## Table of shear modulus and maximum zone-centre phonon frequency without LO shift for crystals that contain gallium

Using UPET with PET-OMAD-S, shear modulus and maximum zone-centre phonon frequency without LO shift were computed for 17 crystals that contain gallium, and these values make up the table below. Only the mean atomic mass was obtained without calculation, simply from the formula.

| crystal | structure | mean atomic mass (u) | shear modulus (GPa) | max. phonon at Γ, no LO shift (cm⁻¹) |
|---|---|---|---|---|
| Al3Ga3WO12 | R3 | 35.0 | 98.3 | 859.9 |
| Ga4C3 | R-3m | 45.0 | 89.5 | 662.5 |
| YGa2N3 | P-3m1 | 45.1 | 76.8 | 596.5 |
| ScAl2GaN4 | P3m1 | 28.1 | 76.1 | 780.4 |
| NbGaO4 | P2/c | 37.8 | 73.6 | 794.8 |
| Mg2GaIn3O8 | R-3m | 42.2 | 57.1 | 604.1 |
| Ga7P3N4 | R3m | 45.5 | 56.7 | 639.5 |
| Zn3Ga3Pt4 | P2/m | 118.6 | 42.7 | 240.4 |
| Ga3As2P | I-4m2 | 65.0 | 38.5 | 341.0 |
| YGa | Cmcm | 79.3 | 38.1 | 206.8 |
| Al2Ga2InAs5 | Cm | 68.3 | 33.1 | 350.6 |
| Ga3In2SbAs4 | R3m | 86.0 | 27.6 | 252.7 |
| GaCu3N | Pm-3m | 54.9 | 26.9 | 507.1 |
| Ga3In2Sb2As3 | Imm2 | 90.7 | 25.1 | 240.4 |
| Ga2In5SbAs6 | R3m | 91.8 | 24.8 | 247.3 |
| GaAgTe2 | I-42d | 108.2 | 17.4 | 198.8 |
| Zn3GaN | Pm-3m | 56.0 | 11.5 | 397.3 |

Next, set maximum zone-centre phonon frequency without LO shift against mean atomic mass. On the whole, the crystals with a higher maximum zone-centre phonon frequency without LO shift are those with a lower mean atomic mass. Compare Ga2In5SbAs6 with YGa. With 247.3 cm⁻¹ against 206.8 cm⁻¹, Ga2In5SbAs6 has the higher maximum zone-centre phonon frequency without LO shift, and still its mean atomic mass is higher: 91.8 u against 79.3 u. At the top of the range stands Al3Ga3WO12, with a maximum zone-centre phonon frequency without LO shift of 859.9 cm⁻¹. At the bottom stands GaAgTe2, with 198.8 cm⁻¹. If only the 3 crystals that contain oxygen are taken, the mean maximum zone-centre phonon frequency without LO shift is 752.9 cm⁻¹. Without them it is 404.4 cm⁻¹.